PBE calculations with Quantum ESPRESSO were performed for 6 crystals that contain phosphorus, and the resulting Young's modulus, minimum direct gap and elastic constant C12 are given in the table.

```
crystal	structure	Young's modulus (GPa)	minimum direct gap (eV)	C12 (GPa)
RbPb2PBr2	P-6m2	33.58	0.3	20.77
KPb2PCl2	P-6m2	36.40	0.5	23.14
GaP	wurtzite	123.50	1.3	46.74
AlInP2	R3m	96.63	1.4	44.47
Li3P	P6/mmm	37.95	1.6	11.48
Al2PN	P-4m2	161.32	1.6	63.71
```

As a general tendency, crystals whose minimum direct gap is larger also have a higher Young's modulus. This tendency is not followed by Li3P and GaP. Although the minimum direct gap of Li3P is larger (1.6 eV against 1.3 eV), its Young's modulus of 37.95 GPa is lower than the 123.50 GPa of GaP.